Here we collect 11 molybdenum-doped crystals that contain vanadium. For each, the change in volume per atom, substitution energy and distance to the site's neighbours were calculated with r2SCAN, using VASP.

| crystal | crystal structure | defect | change in volume (%) | substitution energy (eV) | mean distance to neighbours (Å) |
|---|---|---|---|---|---|
| VO2 | P4_2/mnm | Mo-doped, cell of 24 atoms | 2.8 | 1.385 | 1.93 |
| Sr3V2O8 | R-3m | Mo-doped, cell of 26 atoms | 2.1 | 3.296 | 1.82 |
| TaVO5 | Pnma | Mo-doped, cell of 28 atoms | 1.8 | 2.136 | 1.76 |
| VB2 | P6/mmm | Mo-doped, cell of 24 atoms | 1.7 | 1.527 | 2.33 |
| TaVC | P-3m1 | Mo-doped, cell of 24 atoms | 0.8 | 0.355 | 2.11 |
| V | bcc | Mo-doped, cell of 32 atoms | 0.5 | -0.350 | 2.59 |
| Zr3VC4 | Pm-3m | Mo-doped, cell of 32 atoms | 0.3 | 0.333 | 2.31 |
| VSe | Cmcm | Mo-doped, cell of 32 atoms | -0.2 | 2.483 | 2.65 |
| TaV2 | cubic Laves | Mo-doped, cell of 24 atoms | -0.7 | 0.044 | 2.97 |
| TaNbVN3 | R3 | Mo-doped, cell of 24 atoms | -0.7 | 1.415 | 2.17 |
| ZrV2 | cubic Laves | Mo-doped, cell of 24 atoms | -1.8 | -0.281 | 3.00 |

There is a general tendency for the distance to the site's neighbours to be smaller in crystals whose change in volume per atom is larger. Compare Mo-doped V with Mo-doped TaNbVN3. Although the change in volume per atom of Mo-doped V (0.5 %) is larger than that of Mo-doped TaNbVN3 (-0.7 %), the distance to the site's neighbours of Mo-doped V (2.59 Å) is larger than that of Mo-doped TaNbVN3 (2.17 Å). Mo-doped VO2 has the largest change in volume per atom of the table, 2.8 %. At the other end is Mo-doped ZrV2, with -1.8 %. We treat the defects as neutral, and we take the pure elements as the reservoir for atoms that are added or removed.